### Calculated densities of states at the Fermi level, crystals that contain silver

The following table holds densities of states at the Fermi level of 6 crystals that contain silver, as computed with LDA in FLEUR MaX-R8.1. The structures come from an earlier relaxation with PBE, a different method from the one used here. Unlike the other columns, the mean atomic mass is read off the formula rather than computed.

```json
[
  {"crystal": "Mg3ScAg4", "structure": "Im-3m", "mean atomic mass (u)": 68.67, "DOS at the Fermi level (states/eV per atom)": 0.640},
  {"crystal": "GaNi2Cu2Ag3", "structure": "Pmmm", "mean atomic mass (u)": 79.73, "DOS at the Fermi level (states/eV per atom)": 0.312},
  {"crystal": "ScZn3Ag4", "structure": "Im-3m", "mean atomic mass (u)": 84.07, "DOS at the Fermi level (states/eV per atom)": 0.508},
  {"crystal": "ScCd3Ag4", "structure": "Im-3m", "mean atomic mass (u)": 101.71, "DOS at the Fermi level (states/eV per atom)": 0.514},
  {"crystal": "Ag2Ru", "structure": "antifluorite", "mean atomic mass (u)": 105.60, "DOS at the Fermi level (states/eV per atom)": 0.549},
  {"crystal": "Lu3ScAg4", "structure": "Im-3m", "mean atomic mass (u)": 125.17, "DOS at the Fermi level (states/eV per atom)": 0.606}
]
```

The mean atomic mass and the density of states at the Fermi level vary here without any clear connection. The density of states at the Fermi level is highest for Mg3ScAg4 (0.640 states/eV per atom) and lowest for GaNi2Cu2Ag3 (0.312 states/eV per atom).